The table holds the maximum atomic spin moment, mean nearest-neighbour distance and formation energy of 10 crystals of three elements. All values are my own calculations with PBEsol, run in VASP.

| crystal | structure | max. spin moment of an atom (μB) | mean nearest-neighbour distance (Å) | formation energy (eV/atom) |
|---|---|---|---|---|
| Nb3VO8 | C2/m | 1.79 | 2.00 | -2.63 |
| Al7Co5Pt2 | P2/m | 0.61 | 2.47 | -0.71 |
| NaFeS2 | P4_12_12 | 2.75 | 2.32 | -0.66 |
| LaMnSi2 | Cmcm | 1.85 | 2.54 | -0.65 |
| Ti3CrC2 | P6_3/mmc | 2.17 | 2.20 | -0.49 |
| FeNi6Sn | P4/mmm | 2.84 | 2.48 | -0.14 |
| Fe9Co5Ni2 | P4/mmm | 2.70 | 2.42 | 0.01 |
| Co4Ni5Cu3 | Pmm2 | 1.68 | 2.45 | 0.09 |
| Ni2RhRu | P3m1 | 0.17 | 2.49 | 0.10 |
| Mn5CdSe | P4/mmm | 3.17 | 2.51 | 0.28 |

The formation energy and the maximum atomic spin moment appear unrelated here. The 3 crystals that contain iron have a mean maximum atomic spin moment of 2.76 μB, the others one of 1.63 μB. Of all entries, Mn5CdSe comes out with the largest maximum atomic spin moment (3.17 μB), while Ni2RhRu has the smallest (0.17 μB).